The table below lists the density of states near the Fermi level and change in volume per atom of 12 point defects in crystals that contain calcium, as calculated with r2SCAN in the unnamed plane-wave code.

```
crystal     crystal structure                                              defect  DOS within 0.4 eV of the Fermi level (states/eV per atom)  change in volume (%)
Ca3InO                  Pm-3m                                            4.17% Na                                                        0.5                  -0.2
CaTl                CsCl type                                            6.25% Hf                                                        0.5                  -1.7
CaAl2Ni3               P6/mmm                          Zr-doped, cell of 36 atoms                                                        0.5                  -1.4
CaIrO3                   Cmcm                           F-doped, cell of 30 atoms                                                        0.3                   0.6
Ca3Ga8                   Immm                          Sn-doped, cell of 33 atoms                                                        0.3                   1.4
CaAl8Au4Si               P4mm                          Pt-doped, cell of 28 atoms                                                        0.3                  -0.5
CaCu2O3                  Pmmn                          Cl-doped, cell of 48 atoms                                                        0.3                   2.6
CaSi2                    R-3m  3.12% Sb, −1.2% biaxial strain in the (0001) plane                                                        0.2                   0.5
CaRuPb2O6                 R-3                          Bi-doped, cell of 30 atoms                                                        0.2                   0.7
CaMgSi2Ge2                R3m                          Sn-doped, cell of 24 atoms                                                        0.2                   2.2
Ca3Au3Sb2P                P-6                                             16.7% S                                                        0.1                   0.7
Ca2CuO3                  Immm                           S-doped, cell of 30 atoms                                                        0.1                   6.5
```

The largest change in volume per atom in the table belongs to S-doped Ca2CuO3, at 6.5 %, and the smallest to CaTl with 6.25% Hf, at -1.7 %. On the whole, the density of states near the Fermi level is lower where the change in volume per atom is larger, though the tendency is not without exceptions. The tendency has exceptions. One is Sn-doped Ca3Ga8, which has a larger change in volume per atom than CaSi2 with 3.12% Sb (1.4 % against 0.5 %) but a density of states near the Fermi level of 0.3 states/eV per atom, higher than the 0.2 states/eV per atom of CaSi2 with 3.12% Sb. The mean change in volume per atom is 2.0 % for the 5 crystals that contain oxygen and 0.2 % for the rest of the table.